Each of the 8 films that contain germanium in the table has its electron affinity, surface energy relative to the bulk and H2 and minimum direct gap listed, as calculated with PBEsol in the unnamed plane-wave code.

```json
[
  {"crystal": "Ge3Sn(11-20)", "crystal structure": "P3m1", "film": "4.2 Å, H-capped", "electron affinity (eV)": 2.9, "surface energy against bulk and H2 (J/m²)": 0.32, "minimum direct gap (eV)": 2.77},
  {"crystal": "SiGe2Sn(100)", "crystal structure": "Pmn2_1", "film": "4.1 Å, H-capped", "electron affinity (eV)": 3.1, "surface energy against bulk and H2 (J/m²)": 0.30, "minimum direct gap (eV)": 1.91},
  {"crystal": "GeSn(11-20)", "crystal structure": "P3m1", "film": "4.3 Å, H-capped", "electron affinity (eV)": 3.5, "surface energy against bulk and H2 (J/m²)": 0.33, "minimum direct gap (eV)": 1.75},
  {"crystal": "Ge2SnC3(010)", "crystal structure": "Imm2", "film": "20.0 Å, H-capped", "electron affinity (eV)": 2.8, "surface energy against bulk and H2 (J/m²)": -0.27, "minimum direct gap (eV)": 1.49},
  {"crystal": "SiGeSn(11-20)", "crystal structure": "P3m1", "film": "6.2 Å, H-capped", "electron affinity (eV)": 3.4, "surface energy against bulk and H2 (J/m²)": 0.26, "minimum direct gap (eV)": 1.37},
  {"crystal": "Ge2Sn(11-20)", "crystal structure": "P3m1", "film": "6.3 Å, H-capped", "electron affinity (eV)": 3.7, "surface energy against bulk and H2 (J/m²)": 0.35, "minimum direct gap (eV)": 1.28},
  {"crystal": "SiGe3Sn2(11-20)", "crystal structure": "P3m1", "film": "8.4 Å, H-capped", "electron affinity (eV)": 3.6, "surface energy against bulk and H2 (J/m²)": 0.28, "minimum direct gap (eV)": 1.10},
  {"crystal": "SiGe(0001)", "crystal structure": "R-3m", "film": "12.8 Å, H-capped", "electron affinity (eV)": 3.6, "surface energy against bulk and H2 (J/m²)": 0.28, "minimum direct gap (eV)": 1.06}
]
```

The minimum direct gap ranges from 1.06 eV for SiGe(0001) up to 2.77 eV for Ge3Sn(11-20). There is a tendency for the electron affinity to be smaller in crystals whose minimum direct gap is larger. Compare SiGe2Sn(100) with Ge2SnC3(010). With 1.91 eV, SiGe2Sn(100) has a larger minimum direct gap than Ge2SnC3(010) (1.49 eV), and still its electron affinity of 3.1 eV is larger than that of Ge2SnC3(010), which is 2.8 eV.